Results for crystals that contain chromium: volume per atom and elastic constant C12

This table contains calculated values of volume per atom and elastic constant C12 for 17 crystals that contain chromium. The calculations used PBEsol and were carried out in the unnamed code. The calculations leave open whether every crystal here can be made. Several may exist only on paper.

```
crystal     structure  volume per atom (Å³)  C12 (GPa)
Na3CrI6         P-31c                  35.4      13.07
Ba2CrHgS4      P4/mmm                  28.1      29.86
Cr2CdTe4       spinel                  27.0      47.18
CsCr2P2        I4/mmm                  22.3      28.02
TiCrSb2         P-3m1                  20.2      75.04
NaCrS2           R-3m                  17.4      37.24
LaCrPO         P4/nmm                  16.9      55.74
Na3CrF6         P-31c                  13.6      31.38
Cr4AlGa        P4/nmm                  12.1     138.71
TaCrN          P4/nmm                  10.9     281.42
ZrCrCN         P4/mmm                  10.6     179.24
HfCrCN         P4/mmm                  10.4     179.94
NbCrC2         P4/mmm                   9.9     193.94
HfCrN2          P-6m2                   9.9     134.94
ScCrFeCoO6         R3                   9.7     192.04
Ti3CrN4         P-6m2                   9.1     139.77
Cr4C3N          Pm-3m                   8.3     128.55
```

Volume per atom ranges from 8.3 Å³ for Cr4C3N to 35.4 Å³ for Na3CrI6. In general, where the volume per atom is larger, the elastic constant C12 is lower. The tendency does not hold for TaCrN compared with Cr4C3N. Although the volume per atom of TaCrN is larger (10.9 Å³ against 8.3 Å³), its elastic constant C12, 281.42 GPa, is higher than the 128.55 GPa of Cr4C3N.